## The distance to the site's neighbours and change in volume per atom of point defects in crystals that contain tantalum

The table below lists the distance to the site's neighbours and change in volume per atom of 20 point defects in crystals that contain tantalum, all calculated with PBE in GPAW.

| crystal | crystal structure | defect | mean distance to neighbours (Å) | change in volume (%) |
|---|---|---|---|---|
| Ta2Ga3 | P4/m | In-doped, cell of 30 atoms | 2.9384 | 1.2 |
| Ta2O5 | Cmmm | Mo-doped, cell of 28 atoms | 1.9810 | -0.1 |
| TaNb3P4 | Cm | W-doped, cell of 24 atoms | 2.5120 | -0.9 |
| TaNb2C3 | P-3m1 | Ti-doped, cell of 24 atoms | 2.2165 | -0.7 |
| TaC | rock salt | W-doped, cell of 32 atoms | 2.2271 | -0.5 |
| TaAgS3 | Cmcm | 16.7% P | 2.5223 | -0.8 |
| ZrHfTa2Si4 | Pmm2 | 25% Nb, +2% biaxial strain in the (001) plane | 2.8827 | -0.2 |
| HfTaNbC3 | I4mm | 16.7% B | 2.2877 | 1.5 |
| TiTaSi2C4 | P3m1 | 12.5% P | 1.8595 | -0.5 |
| TaMo2C3 | P-6m2 | 16.7% S | 2.4993 | 5.6 |
| TaSi3C4 | P3m1 | V-doped, cell of 32 atoms | 1.9917 | -1.4 |
| Ta2NbGe6 | C222 | W-doped, cell of 36 atoms | 2.7922 | -0.5 |
| Ta2Ni | I4/mcm | 25% Co | 2.5894 | -0.2 |
| ZrTa2C3 | P-3m1 | 16.7% B | 2.2863 | 1.4 |
| TaAl5 | P6_322 | 10% Hg | 2.9437 | 4.8 |
| TaNb3C2 | P3m1 | O-doped, cell of 24 atoms | 2.2278 | -0.4 |
| Ta2VC3 | I4/mmm | 25% Nb | 2.2081 | -0.1 |
| Ta3AlC2 | P6_3/mmc | 25% Zn | 2.9828 | 0.1 |
| NaTa2AgS6 | C2/m | W-doped, cell of 30 atoms | 2.5425 | -0.9 |
| TaB2 | P6/mmm | 25% P, +0.75% biaxial strain in the (0001) plane | 1.9805 | 25.0 |

The change in volume per atom and the distance to the site's neighbours vary largely independently of each other across the table.